## Calculated Fermi velocity, density, density of states near the Fermi level and mean nearest-neighbour distance of crystals that contain copper

Each of the 13 crystals that contain copper in the table was calculated with PBEsol using GPAW, and the columns give their Fermi velocity, density, density of states near the Fermi level and mean nearest-neighbour distance.

\begin{tabular}{lrrrr}
\hline
crystal & mean Fermi velocity (×10⁵ m/s) & density (g/cm³) & DOS within 0.2 eV of the Fermi level (states/eV per atom) & mean nearest-neighbour distance (Å) \\
\hline
Zr3Cu (Cu3Au type) & 2.99 & 7.3 & 1.226 & 3.00 \\
NiCuRu2 (Pmmm) & 3.35 & 11.0 & 1.157 & 2.54 \\
CuRh (P-3m1) & 3.35 & 10.8 & 1.113 & 2.58 \\
CuRh (P3m1) & 3.38 & 10.8 & 1.059 & 2.57 \\
Ta2CoCu (Amm2) & 1.89 & 14.0 & 0.974 & 2.52 \\
TiAlCu2 (P4mm) & 3.62 & 6.2 & 0.641 & 2.53 \\
LiCuRhBi (F-43m) & 5.29 & 10.0 & 0.589 & 2.74 \\
MnCu3 (Pmmm) & 4.62 & 8.5 & 0.561 & 2.54 \\
LaCdCuPd (F-43m) & 5.53 & 8.7 & 0.537 & 2.97 \\
NiCu2Bi (Heusler) & 6.01 & 11.0 & 0.371 & 2.69 \\
ZnCuS2 (C2/m) & 5.86 & 5.0 & 0.323 & 2.32 \\
AlInCu (half-Heusler) & 11.93 & 6.3 & 0.300 & 2.60 \\
Cu3Ag (Cmmm) & 9.89 & 9.6 & 0.300 & 2.62 \\
\hline
\end{tabular}

Between the mean nearest-neighbour distance and the Fermi velocity there is no clear relation in this table. With 2.58 Å and 2.60 Å, CuRh (P-3m1) and AlInCu are close in mean nearest-neighbour distance, yet their Fermi velocity is 3.35 ×10⁵ m/s and 11.93 ×10⁵ m/s respectively. The mean nearest-neighbour distance ranges from 2.32 Å for ZnCuS2 to 3.00 Å for Zr3Cu.